**Results for sheets that contain iron: density of states near the Fermi level, work function and mean nearest-neighbour distance**

For 10 sheets that contain iron, the density of states near the Fermi level, work function and mean nearest-neighbour distance were calculated with PBEsol in VASP 6.6.1. The results are given in the following table.

<table>
<tr><th>crystal</th><th>DOS within 0.2 eV of the Fermi level (states/eV per atom)</th><th>work function (eV)</th><th>mean nearest-neighbour distance (Å)</th></tr>
<tr><td>NbFeSe4</td><td>0.3</td><td>4.739</td><td>2.423</td></tr>
<tr><td>Zn3FeBr8</td><td>0.4</td><td>5.213</td><td>2.590</td></tr>
<tr><td>FeS</td><td>0.5</td><td>4.866</td><td>2.147</td></tr>
<tr><td>Mn2FeO6</td><td>0.6</td><td>7.205</td><td>1.886</td></tr>
<tr><td>MnFeTe2</td><td>0.6</td><td>4.399</td><td>2.545</td></tr>
<tr><td>MgFeBr3Cl</td><td>0.7</td><td>5.192</td><td>2.536</td></tr>
<tr><td>V2FeO6</td><td>0.7</td><td>6.576</td><td>1.907</td></tr>
<tr><td>FeCl2</td><td>0.7</td><td>5.389</td><td>2.424</td></tr>
<tr><td>FeBiSbTe4</td><td>0.8</td><td>4.401</td><td>2.893</td></tr>
<tr><td>FeClO</td><td>1.0</td><td>6.314</td><td>2.037</td></tr>
</table>

The largest mean nearest-neighbour distance in the table belongs to FeBiSbTe4 (2.893 Å). The smallest belongs to Mn2FeO6 (1.886 Å). As a rule, though not without exceptions, the crystals with the larger work function are those with the smaller mean nearest-neighbour distance. One exception is Zn3FeBr8, compared with NbFeSe4. Although the work function of Zn3FeBr8 is larger (5.213 eV against 4.739 eV), its mean nearest-neighbour distance (2.590 Å) is larger than that of NbFeSe4 (2.423 Å). A second exception is given by FeCl2 and FeS. Of the two, the larger work function belongs to FeCl2 (5.389 eV, against 4.866 eV for FeS), while its mean nearest-neighbour distance of 2.424 Å is nonetheless larger than the 2.147 Å of FeS.